This table gives calculated density and mean nearest-neighbour distance for 11 crystals that contain cobalt. The calculations used MACE-MPA-0 and were run in MACE 0.3.16. As a quantity determined by the formula, the mean atomic mass is not among the calculated results.

| crystal | structure | mean atomic mass (u) | density (g/cm³) | mean nearest-neighbour distance (Å) |
|---|---|---|---|---|
| TaAlCoAg | F-43m | 93.68 | 10.39 | 2.689 |
| FeCo7 | Fmmm | 58.55 | 8.77 | 2.480 |
| MnCo7 | Cmm2 | 58.43 | 8.83 | 2.468 |
| CoPt3Si3Ge | Pm | 100.13 | 11.29 | 2.402 |
| LuCo2 | cubic Laves | 97.61 | 10.91 | 2.652 |
| CaCoNiSb2 | I-4m2 | 80.24 | 6.58 | 2.667 |
| Y2Ga8Co | P4/mmm | 72.23 | 6.56 | 2.766 |
| MnCoSb | half-Heusler | 78.54 | 7.76 | 2.540 |
| Co3Cu | I4/mmm | 60.09 | 8.91 | 2.509 |
| HfCoPtSi2 | I-4m2 | 97.73 | 11.15 | 2.436 |
| La2TiCoO6 | Fm-3m | 48.06 | 6.47 | 2.117 |

There is a general tendency for the mean atomic mass to be higher when the density is higher. Against this tendency, the mean atomic mass of MnCo7 is lower than that of CaCoNiSb2, 58.43 u as opposed to 80.24 u, even though MnCo7 has the higher density of the two (8.83 g/cm³ as opposed to 6.58 g/cm³). Because density is mean atomic mass divided by volume per atom, heavier atoms can be outweighed by a larger volume. This is the case for CaCoNiSb2, whose atoms take up 20.2 Å³ each against 11.0 Å³ in MnCo7, making it the less dense crystal. Among these crystals, CoPt3Si3Ge shows the highest density (11.29 g/cm³), while La2TiCoO6 shows the lowest (6.47 g/cm³). Y2Ga8Co and La2TiCoO6 have nearly the same density (6.56 g/cm³ and 6.47 g/cm³), but their mean atomic mass differs clearly: 72.23 u against 48.06 u.